Point defects in crystals that contain oxygen: calculated defect formation energy and density of states near the Fermi level

This table lists 16 point defects in crystals that contain oxygen together with their defect formation energy and density of states near the Fermi level, each computed with PBEsol as implemented in VASP 6.6.1.

```
crystal,crystal structure,defect,defect formation energy (eV),DOS within 0.4 eV of the Fermi level (states/eV per atom)
OsO2,rutile,"O vacancy, cell of 23 atoms",4.5,0.65
RuBiO3,R3c,"Bi-on-Ru antisite, cell of 30 atoms",0.5,0.44
BaSrNb2O6,P4/mmm,"Nb vacancy, cell of 29 atoms",2.9,0.11
SrGeO3,cubic perovskite,"Ge-on-Sr antisite, cell of 40 atoms",5.3,0.04
MnCrO4,Cmmm,"O vacancy (next to 1 Cr and 2 Mn), cell of 23 atoms",3.2,0.44
Sc2CO,R-3m,"Sc vacancy, cell of 27 atoms",7.0,0.34
VCrO3,R3c,"Cr vacancy, cell of 39 atoms",1.4,0.40
Zr4O,Pm-3m,"O vacancy, cell of 39 atoms",6.3,0.89
La2CoCuO6,R-3,"Co-on-Cu antisite, cell of 40 atoms",-1.0,0.58
Ti2NbWO8,Cmmm,"O vacancy (next to 1 Nb and 2 Ti), cell of 23 atoms",6.0,0.52
Mg6ZnCrO8,P4/mmm,"Mg vacancy (site 2 of 3), cell of 31 atoms",2.1,0.05
TiRu3O8,R-3,"O vacancy (next to 3 Ru), cell of 23 atoms",3.9,0.73
Ba2HfNbO6,P4/mmm,"O vacancy (next to 1 Hf and 1 Nb), cell of 29 atoms",6.5,0.26
LiInO,P4/mmm,"In interstitial, cell of 25 atoms",0.0,0.15
TiIrO4,Cmmm,"H interstitial, cell of 25 atoms",-0.5,0.32
Ir3RuO8,Immm,"O interstitial, cell of 25 atoms",3.3,0.49
```

The data provide no clear evidence of a correlation between the defect formation energy and the density of states near the Fermi level. Averaged over the 3 crystals that contain niobium, the defect formation energy is 5.1 eV. For the other crystals the mean is 2.8 eV.

Energies are quoted for neutral defects, with the pure elements serving as the reference for exchanged atoms.